This table covers 19 crystals that contain oxygen. Their density and minimum direct gap were calculated in the unnamed plane-wave code at the r2SCAN level.

```json
[
  {"crystal": "ThO2", "structure": "fluorite", "density (g/cm³)": 9.977, "minimum direct gap (eV)": 4.995},
  {"crystal": "MnIn2O4", "structure": "spinel", "density (g/cm³)": 6.286, "minimum direct gap (eV)": 0.992},
  {"crystal": "Nb6PbO16", "structure": "Amm2", "density (g/cm³)": 5.668, "minimum direct gap (eV)": 2.734},
  {"crystal": "Ba3In2O6", "structure": "I4/mmm", "density (g/cm³)": 6.405, "minimum direct gap (eV)": 1.968},
  {"crystal": "TiO2", "structure": "P4_2/mnm", "density (g/cm³)": 4.250, "minimum direct gap (eV)": 2.220},
  {"crystal": "Ba2TiPbO6", "structure": "P4mm", "density (g/cm³)": 7.200, "minimum direct gap (eV)": 1.952},
  {"crystal": "YInSiGeO7", "structure": "P1", "density (g/cm³)": 4.863, "minimum direct gap (eV)": 4.013},
  {"crystal": "Hf3SnO8", "structure": "I-42m", "density (g/cm³)": 9.651, "minimum direct gap (eV)": 4.547},
  {"crystal": "Ba8Sb4H2O", "structure": "I4/mmm", "density (g/cm³)": 5.157, "minimum direct gap (eV)": 0.962},
  {"crystal": "Ba3Ga2O6", "structure": "I4/mmm", "density (g/cm³)": 6.328, "minimum direct gap (eV)": 1.962},
  {"crystal": "Ge3Se4O2", "structure": "P1", "density (g/cm³)": 4.487, "minimum direct gap (eV)": 1.865},
  {"crystal": "Rh2O3", "structure": "R-3c", "density (g/cm³)": 7.967, "minimum direct gap (eV)": 1.208},
  {"crystal": "Cd2P2O7", "structure": "C2/m", "density (g/cm³)": 4.824, "minimum direct gap (eV)": 4.298},
  {"crystal": "Sr2NiTeO6", "structure": "C2/m", "density (g/cm³)": 5.188, "minimum direct gap (eV)": 1.627},
  {"crystal": "NbGaPb2O6", "structure": "Amm2", "density (g/cm³)": 8.682, "minimum direct gap (eV)": 2.553},
  {"crystal": "Zn5CdO6", "structure": "Cm", "density (g/cm³)": 5.938, "minimum direct gap (eV)": 0.895},
  {"crystal": "Lu2Si2O7", "structure": "C2/m", "density (g/cm³)": 6.238, "minimum direct gap (eV)": 5.312},
  {"crystal": "Sr2TaBiO6", "structure": "Pmm2", "density (g/cm³)": 6.540, "minimum direct gap (eV)": 2.526},
  {"crystal": "Zn2SnO4", "structure": "spinel", "density (g/cm³)": 6.459, "minimum direct gap (eV)": 1.109}
]
```

For these crystals, knowing the density says little about the minimum direct gap. The largest minimum direct gap in the table belongs to Lu2Si2O7 (5.312 eV), the smallest to Zn5CdO6 (0.895 eV).